Point defects in crystals that contain selenium: maximum shift of a host atom and gap between filled and empty levels

For 10 point defects in crystals that contain selenium I have computed the maximum shift of a host atom and gap between filled and empty levels with PBEsol, using GPAW. The results are collected in the table below.

| crystal | crystal structure | defect | max. shift of a host atom (Å) | gap between filled and empty levels (eV) |
|---|---|---|---|---|
| ScAl2GaSe6 | R3 | Xe interstitial, cell of 41 atoms | 2.971 | 0.307 |
| Ge4Te2SeS | Pm | Se interstitial, −1.5% biaxial strain in the (010) plane, cell of 33 atoms | 2.156 | 0.043 |
| BeSe | zinc blende | Se interstitial, cell of 55 atoms | 1.153 | 1.741 |
| Al2Se3 | R3 | Se vacancy (site 3 of 4), cell of 39 atoms | 0.298 | 0.750 |
| Zn6Te3SeS2 | P3m1 | Li interstitial, cell of 37 atoms | 0.217 | 0.000 |
| MoSe2 | – | Se-on-Mo antisite, sheet, cell of 36 atoms | 0.204 | 0.299 |
| GeSb2Te2Se2 | – | Ge-on-Se antisite (next to 3 Sb), sheet, cell of 28 atoms | 0.183 | 0.000 |
| GaCuSe2 | I-42d | Ga vacancy, cell of 31 atoms | 0.172 | 0.000 |
| ZnHgSe2 | P3m1 | Zn vacancy (site 3 of 3), cell of 35 atoms | 0.157 | 0.000 |
| Ga2BiSe4 | P4/nnc | Cu interstitial, cell of 29 atoms | 0.140 | 0.000 |

By and large, gap between filled and empty levels and maximum shift of a host atom move in the same direction in this table. I note an exception in the Se interstitial in BeSe and the Xe interstitial in ScAl2GaSe6. Although the Se interstitial in BeSe has a larger gap between filled and empty levels (1.741 eV) than the Xe interstitial in ScAl2GaSe6 (0.307 eV), its maximum shift of a host atom of 1.153 Å is smaller than the 2.971 Å found for the Xe interstitial in ScAl2GaSe6.